I ran PBE calculations in VASP 6.6.1 for 7 crystals of space group P3m1 that contain carbon, and the table collects the resulting density, product of resistivity and mean free path and volume per atom.

| crystal | density (g/cm³) | resistivity × mean free path (×10⁻¹⁶ Ω m²) | volume per atom (Å³) |
|---|---|---|---|
| Ti2CrCN2 | 5.5 | 18.34 | 9.5 |
| TiCrC | 5.5 | 13.80 | 11.3 |
| WSi2C3 | 6.8 | 23.54 | 11.3 |
| TaSi2C3 | 6.4 | 20.05 | 11.8 |
| TiWC | 10.7 | 46.55 | 12.6 |
| TiMoC | 6.8 | 20.73 | 12.7 |
| Nb2CN | 6.4 | 8.98 | 13.7 |

The largest product of resistivity and mean free path in the table belongs to TiWC, at 46.55 ×10⁻¹⁶ Ω m², and the smallest to Nb2CN, at 8.98 ×10⁻¹⁶ Ω m². I see a general tendency for the density to be higher when the product of resistivity and mean free path is larger. It is a tendency, not a law. The tendency does not hold for Ti2CrCN2 compared with Nb2CN. Although the product of resistivity and mean free path of Ti2CrCN2 is larger (18.34 ×10⁻¹⁶ Ω m² against 8.98 ×10⁻¹⁶ Ω m²), its density, 5.5 g/cm³, is lower than the 6.4 g/cm³ of Nb2CN. Here only one element changes, going down a group, and the product of resistivity and mean free path climbs at each step: TiCrC 13.80 ×10⁻¹⁶ Ω m², TiMoC 20.73 ×10⁻¹⁶ Ω m², TiWC 46.55 ×10⁻¹⁶ Ω m².

Measured volumes are usually slightly smaller than those from PBE, so the densities from PBE are slightly too low.